The table lists band gaps for 9 crystals of three elements, calculated with G0W0@PBE in VASP 6.6.1. Before these calculations, all structures were relaxed with PBEsol. The mean atomic mass in the table comes from the formula of each crystal rather than from the calculations.

| crystal | structure | mean atomic mass (u) | band gap (eV) |
|---|---|---|---|
| Si2CO6 | C2 | 18 | 9.3 |
| Al2GaP3 | I-4m2 | 36 | 2.2 |
| YNbO4 | Cmmm | 41 | 3.8 |
| NaSbN2 | R-3m | 43 | 2.6 |
| NaIF2 | R-3m | 47 | 5.6 |
| K2PdS2 | Immm | 50 | 2.5 |
| GaIn3P4 | Amm2 | 67 | 1.2 |
| FeTeS | Pmn2_1 | 72 | 0.7 |
| In3AsP2 | Cmc2_1 | 80 | 0.9 |

Of all the entries, Si2CO6 reaches the largest band gap and FeTeS the smallest, with 9.3 eV and 0.7 eV respectively. There is a general tendency for a higher mean atomic mass to go with a smaller band gap. The comparison of NaIF2 with Al2GaP3 runs against the tendency: the mean atomic mass of NaIF2 is higher (47 u against 36 u), whereas its band gap is larger (5.6 eV against 2.2 eV). The 3 crystals that contain phosphorus have a mean band gap of 1.4 eV, compared with 4.1 eV for the others.